**Computed density, elastic constant C12, elastic constant C13 and elastic constant C44 of crystals that contain aluminium**

Each row holds one of 10 crystals that contain aluminium. The columns give the density, elastic constant C12, elastic constant C13 and elastic constant C44, calculated with PET-OMat-S in UPET 0.3.1.

```
crystal,density (g/cm³),C12 (GPa),C13 (GPa),C44 (GPa)
Al3CdNi12 (P4/mmm),7.99,146.11,148.07,106.51
BeAl2SiN4 (I-42m),3.18,141.31,144.25,191.18
VAlC2 (R3m),3.53,131.01,111.95,50.77
Al2Ga2PN3 (P3m1),4.23,85.62,78.65,71.83
HfNbAlC (P-3m1),8.18,68.21,89.64,110.36
YAl8Ni4 (I4/mmm),4.78,60.90,49.96,66.00
ScAlAs2 (P4/mmm),4.58,60.79,42.77,28.59
AlAgHg2S4 (I-42m),5.70,48.79,48.05,25.41
Al2BiP (R3m),4.59,32.28,29.11,24.25
AlIn4Sb5 (R3m),5.16,29.98,23.68,15.90
```

As a rule, a higher elastic constant C44 comes with a higher elastic constant C13. The trend is clear but not strict. Against the trend, the elastic constant C13 of Al2Ga2PN3 is lower than that of VAlC2, at 78.65 GPa against 111.95 GPa. This holds although the elastic constant C44 of Al2Ga2PN3 is higher, at 71.83 GPa against 50.77 GPa. BeAl2SiN4 has the highest elastic constant C44, with 191.18 GPa. AlIn4Sb5 has the lowest, with 15.90 GPa.